**Calculated elastic constant C44 and shear modulus for crystals that contain gold**

For 11 crystals that contain gold, the elastic constant C44 and shear modulus were calculated at the MACE-MPA-0 level in MACE. The results are tabulated below.

\begin{tabular}{lrr}
\hline
crystal & C44 (GPa) & shear modulus (GPa) \\
\hline
Mg2NiAu (P4/mmm) & 60 & 31 \\
GaAuSe2 (P3m1) & 6 & 7 \\
FeAuPd6 (P4/mmm) & 82 & 56 \\
MgAlAu (half-Heusler) & 24 & 24 \\
GaAuS2 (R-3m) & 15 & 25 \\
ZnAu2Sn2Pb (R3m) & 9 & 9 \\
TlAuP2 (R3m) & 7 & 10 \\
Mg2ZnAu3 (R-3m) & 21 & 27 \\
Ni3AuSn2 (P-3m1) & 25 & 31 \\
InAuSb2 (P-4m2) & 12 & 7 \\
La2AgAu4Sn (R-3m) & 9 & 11 \\
\hline
\end{tabular}

In most cases, the crystals with the higher shear modulus also showed the higher elastic constant C44. The trend did not hold for TlAuP2 compared with InAuSb2. Although TlAuP2 had the higher shear modulus (10 GPa versus 7 GPa), its elastic constant C44 (7 GPa) was lower than that of InAuSb2 (12 GPa). The upper end of the elastic constant C44 range was 82 GPa, for FeAuPd6. The lower end was 6 GPa, for GaAuSe2.